The table lists the Debye temperature and birefringence of 8 crystals that contain scandium, as calculated at the PBEsol level with VASP 6.6.1.

\begin{tabular}{lrrr}
\hline
crystal & structure & elastic Debye temperature (K) & birefringence, extraordinary less ordinary index \\
\hline
ScPO4 & I4\_1/amd & 726.71 & 0.14 \\
ScGaB2N4 & P-42m & 690.37 & 0.28 \\
ScAlN2 & R3m & 591.90 & -0.06 \\
ScAlGa2N4 & P-4m2 & 567.11 & 0.01 \\
Sc2AlN3 & I-4m2 & 564.19 & 0.03 \\
Lu2ScAlO6 & R3 & 488.39 & -0.07 \\
CuScO2 & R-3m & 455.28 & -0.16 \\
MgScS2I & I-4m2 & 233.54 & -0.12 \\
\hline
\end{tabular}

- The Debye temperature ranges from 233.54 K for MgScS2I to 726.71 K for ScPO4.
- Where the birefringence is higher, the Debye temperature is mostly higher too.
- A departure from this tendency is seen for Sc2AlN3 and ScAlN2. Although the birefringence of Sc2AlN3 (0.03) is higher than that of ScAlN2 (-0.06), its Debye temperature is lower, at 564.19 K against 591.90 K.